**Worked example on crystals of 5 elements: Poisson's ratio, maximum zone-centre phonon frequency without LO shift, volume per atom and density**

We calculated the Poisson's ratio, maximum zone-centre phonon frequency without LO shift, volume per atom and density for 10 crystals of 5 elements with PBEsol in VASP. The results are given in the table.

| crystal | Poisson's ratio | max. phonon at Γ, no LO shift (cm⁻¹) | volume per atom (Å³) | density (g/cm³) |
|---|---|---|---|---|
| CsRbNaYCl6 (F-43m) | 0.279 | 289.82 | 29.84 | 3.0 |
| Na2MgSnSe3S (Cm) | 0.413 | 323.08 | 28.59 | 3.3 |
| BaSrTiSnO6 (F-43m) | 0.249 | 779.00 | 13.00 | 6.2 |
| KBaNbPbO6 (F-43m) | 0.263 | 788.42 | 14.16 | 6.7 |
| BaSrHfGeO6 (F-43m) | 0.249 | 796.92 | 12.58 | 7.6 |
| Rb2BaMgP2O8 (P-3m1) | 0.283 | 1078.96 | 13.81 | 4.5 |
| Na2GaH4ClO4 (P4/nmm) | 0.288 | 3498.55 | 12.05 | 2.5 |
| Ag2HgSiTe3S (Cm) | 0.345 | 498.55 | 28.14 | 6.3 |
| Cu2HgSiTe3S (Cm) | 0.324 | 438.82 | 25.04 | 6.4 |
| Na2ZnSnSe3S (Cm) | 0.354 | 299.28 | 24.80 | 4.2 |

On the whole, the maximum zone-centre phonon frequency without LO shift was lower where the volume per atom was larger. This did not hold for Ag2HgSiTe3S and Na2ZnSnSe3S. Although the volume per atom was larger for Ag2HgSiTe3S (28.14 Å³) than for Na2ZnSnSe3S (24.80 Å³), the maximum zone-centre phonon frequency without LO shift of Ag2HgSiTe3S (498.55 cm⁻¹) was higher than that of Na2ZnSnSe3S (299.28 cm⁻¹).

The highest maximum zone-centre phonon frequency without LO shift in the table belonged to Na2GaH4ClO4, at 3498.55 cm⁻¹, while CsRbNaYCl6 had the lowest maximum zone-centre phonon frequency without LO shift, at 289.82 cm⁻¹. Taking only the 5 crystals that contain oxygen, we obtained a mean maximum zone-centre phonon frequency without LO shift of 1388.37 cm⁻¹, compared with 369.91 cm⁻¹ for all others. Calculations of this kind did not show whether all of these crystals can be made, and some of them exist only on paper.